## Calculated band gap and formation energy of crystals of space group Imm2 that contain selenium

The table below lists the band gap and formation energy of 13 crystals of space group Imm2 that contain selenium, calculated with PBE in VASP. The column for mean atomic mass needs no calculation, since it follows from the chemical formula.

| crystal | band gap (eV) | formation energy (eV/atom) | mean atomic mass (u) |
|---|---|---|---|
| Mg4Te2SeS | 0.938 | −1.003 | 58 |
| CdHg4TeSe4 | 0.000 | −0.259 | 136 |
| MgPb2SeS2 | 0.743 | −0.761 | 97 |
| Mg2HgSe2S | 1.121 | −0.907 | 73 |
| SbAsTe2Se | 0.000 | 0.041 | 106 |
| BeCd2Se2S | 1.070 | −0.642 | 71 |
| Sn3TeSeS | 0.000 | −0.344 | 99 |
| Zn3TeSe2 | 0.897 | −0.612 | 80 |
| Na2Bi2SeS3 | 0.797 | −0.709 | 80 |
| BaZrAu2Se4 | 0.000 | −0.779 | 117 |
| SnPb4Te4Se | 0.448 | −0.407 | 154 |
| Mg7Te2Se2S3 | 1.863 | −1.188 | 49 |
| CdHg4Se4S | 0.000 | −0.275 | 126 |

In general, the mean atomic mass tends to be lower where the band gap is larger, though not in every case. For SnPb4Te4Se (band gap 0.448 eV, mean atomic mass 154 u) and SbAsTe2Se (band gap 0.000 eV, mean atomic mass 106 u), the tendency fails: the larger band gap belongs to SnPb4Te4Se, yet its mean atomic mass is higher. For the 4 crystals in the table that contain magnesium, the mean band gap comes to 1.166 eV. The remaining crystals have a mean of 0.357 eV.

It is common for PBE to give band gaps that are smaller than measured ones.